Here are the net spin moments per atom I calculated for 7 crystals of space group Pmc2_1, using PBEsol as implemented in VASP 6.6.1. The mean atomic mass in the table is not a result of the calculations but follows directly from the formula.

| crystal | mean atomic mass (u) | net moment per atom (μB) |
|---|---|---|
| MgCuO2 | 29.96 | 0.250 |
| ZrVO4 | 34.36 | 0.166 |
| TaIr2MoSi2 | 119.58 | 0.079 |
| Mn2SO3 | 31.66 | 1.000 |
| Fe2TeC | 62.83 | 0.223 |
| MnFeP2 | 43.18 | 0.241 |
| VCo4Si | 52.46 | 0.178 |

The mean atomic mass and the net spin moment per atom broadly run against each other here, so that a higher mean atomic mass usually comes with a smaller net spin moment per atom. Not every pair fits, though. Fe2TeC has a mean atomic mass of 62.83 u and ZrVO4 one of 34.36 u, so Fe2TeC is the one with the higher mean atomic mass, and still its net spin moment per atom of 0.223 μB is larger than the 0.166 μB of ZrVO4.

The net spin moment per atom ranges from 0.079 μB for TaIr2MoSi2 up to 1.000 μB for Mn2SO3. The 3 crystals that contain oxygen have a mean net spin moment per atom of 0.472 μB, while the others average 0.180 μB.